# Films that contain nickel compared by surface energy and work function

Using PBE in SIESTA 5.4.2, surface energy and work function were calculated for 9 films that contain nickel, and the table gives the results.

| crystal | crystal structure | film | surface energy (J/m²) | work function (eV) |
|---|---|---|---|---|
| Ni2Si(110) | antifluorite | 9.4 Å | 1.727 | 4.688 |
| NiPd(10-10) | R-3m | 5.4 Å | 1.837 | 4.643 |
| SrNi2As2(100) | I4/mmm | 4.2 Å | 0.841 | 4.541 |
| NiPdSi2(100) | Pmn2_1 | 10.2 Å | 1.610 | 4.500 |
| NiRuSiGe(001) | P2_1 | 9.5 Å | 1.661 | 4.473 |
| NiGe(100) | Pnma | 10.7 Å | 1.841 | 4.435 |
| FeNi3(100) | I4/mmm | 3.5 Å | 2.725 | 4.276 |
| In3NiAg(11-20) | P3m1 | 9.3 Å | 0.670 | 4.030 |
| In3Ni2(0001) | P-3m1 | 16.1 Å | 1.107 | 4.011 |

No clear link between the surface energy and the work function can be seen here. At the top of the range, FeNi3(100) reaches a surface energy of 2.725 J/m². At the bottom stands In3NiAg(11-20) with 0.670 J/m².